The table below lists the band gap and minimum optical phonon frequency of 7 crystals that contain hafnium, calculated with r2SCAN+D3(BJ)-ATM in the unnamed code. The mean atomic mass requires no calculation of the crystal, as it is fixed by the chemical formula.

| crystal | structure | band gap (eV) | mean atomic mass (u) | min. optical phonon at Γ (cm⁻¹) |
|---|---|---|---|---|
| HfTiO4 | I-4m2 | 2.632 | 48 | -122 |
| HfO2 | P2_1/c | 4.602 | 70 | 116 |
| HfTiSi2S8 | I-4m2 | 1.092 | 45 | -55 |
| HfGeO4 | F-43m | 5.192 | 53 | -32 |
| HfSeS | P3m1 | 1.052 | 97 | 115 |
| HfTiN2 | Pmmn | 0.000 | 64 | 146 |
| HfTiO4 | I4_1md | 2.790 | 48 | 71 |

Crystals with a higher minimum optical phonon frequency tend to have a higher mean atomic mass as well, although the relation is not strict. One departure from the trend concerns HfTiN2 and HfSeS. With a minimum optical phonon frequency of 146 cm⁻¹, HfTiN2 lies above HfSeS at 115 cm⁻¹, but its mean atomic mass, 64 u, is lower than that of HfSeS, 97 u.

The minimum optical phonon frequency ranges from -122 cm⁻¹ for HfTiO4 (I-4m2) to 146 cm⁻¹ for HfTiN2. Although the minimum optical phonon frequency is almost identical for HfO2 (116 cm⁻¹) and HfSeS (115 cm⁻¹), the mean atomic mass is 70 u for the former and 97 u for the latter. By convention, imaginary phonon frequencies appear in the table below as negative values, and a structure with such a mode is not stable in this form.